# Computed distance to the site's neighbours and change in volume per atom across point defects in crystals that contain antimony

The table lists the distance to the site's neighbours and change in volume per atom of 11 point defects in crystals that contain antimony. All values were calculated with CHGNet 0.3.0 in the chgnet package.

```
crystal      crystal structure                      defect  mean distance to neighbours (Å)  change in volume (%)
InSb               zinc blende  As-doped, cell of 32 atoms                             2.70                 -1.41
B2SbAs                     R3m  Si-doped, cell of 32 atoms                             2.45                  3.16
Al3Ga2InSb6               P3m1  Cd-doped, cell of 36 atoms                             2.82                  0.61
GaSb               zinc blende                    6.25% Ge                             2.67                  0.00
SrCu2Sb2                P4/nmm                    12.5% Cd                             2.80                  0.21
GaIn7Sb8                 P-4m2                    12.5% Ge                             2.61                 -2.82
AlInSbP                   P3m1                      25% Mg                             2.77                 -0.75
GaAlSb2                   P3m1  Sn-doped, cell of 48 atoms                             2.86                  1.12
AlIn6Sb4P3                 R3m  Ti-doped, cell of 42 atoms                             2.45                 -1.11
Li2NbSbO6                   R3  Pb-doped, cell of 40 atoms                             2.54                  4.88
NaSbSe2                   R-3m  Br-doped, cell of 64 atoms                             3.17                  2.25
```

The change in volume per atom is largest for Pb-doped Li2NbSbO6 and smallest for GaIn7Sb8 with 12.5% Ge. The two values are 4.88 % and -2.82 %. The change in volume per atom and the distance to the site's neighbours show no clear relation in this table. Mean change in volume per atom: -1.10 % for the 5 crystals that contain indium, 1.94 % for the others.